The table below covers 9 crystals of space group R32. For each one it gives the elastic constant C12 and shear modulus as I computed them with PBEsol in the unnamed code.

| crystal | C12 (GPa) | shear modulus (GPa) |
|---|---|---|
| TaV2N3 | 216.72 | 254 |
| TaMo2N3 | 193.92 | 201 |
| W3P2C | 188.48 | 152 |
| Al2Ru3Mo3 | 180.56 | 94 |
| Al5Mo | 56.77 | 91 |
| YAlO3 | 154.85 | 78 |
| Ti3Ta3Al2 | 111.70 | 54 |
| Ti3Nb3Bi2 | 133.55 | 23 |
| GaInSe3 | 65.59 | 18 |

The shear modulus ranges from 18 GPa for GaInSe3 up to 254 GPa for TaV2N3. In general, the shear modulus and the elastic constant C12 go up together here. Where the shear modulus is higher, the elastic constant C12 tends to be higher too.

One case that doesn't fit is Al5Mo compared with Ti3Nb3Bi2. The shear modulus of Al5Mo is 91 GPa and that of Ti3Nb3Bi2 is 23 GPa, but the elastic constant C12 of Al5Mo (56.77 GPa) is lower than the 133.55 GPa of Ti3Nb3Bi2. Averaged over the 3 crystals that contain tantalum, the shear modulus is 170 GPa. For the rest it is 76 GPa.